Formation energy, net spin moment per atom and volume per atom of crystals of space group R32

The formation energy, net spin moment per atom and volume per atom listed here for 11 crystals of space group R32 are calculated values. We obtained them with PBE+U in VASP 6.6.1. Keep in mind that the mean atomic mass is fixed by the formula alone and is not a calculated result.

```
crystal       formation energy (eV/atom)  mean atomic mass (u)  net moment per atom (μB)  volume per atom (Å³)
CaGd3Si8                          -0.340                    61                       1.9                 20.96
NaV3S2O14                         -2.084                    23                       0.0                 13.38
SrV2Bi2O7                         -2.168                    60                       0.0                 18.86
Sr6Co2Rh3O15                      -2.205                    46                       0.1                 13.53
YNi3B4O12                         -2.268                    25                       0.1                 10.11
YCo3B4O12                         -2.367                    25                       0.0                  9.23
SrMn2B2O7                         -2.513                    28                       0.7                 15.96
Ca7NiIr2O12                       -2.546                    42                       0.0                 12.73
LaMn3B4O12                        -2.661                    27                       0.6                 10.81
GdGa3B4O12                        -2.770                    30                       0.3                 10.03
LuCr3B4O12                        -2.838                    28                       0.5                  9.97
```

Knowing the net spin moment per atom of a crystal in this table tells you little about its mean atomic mass.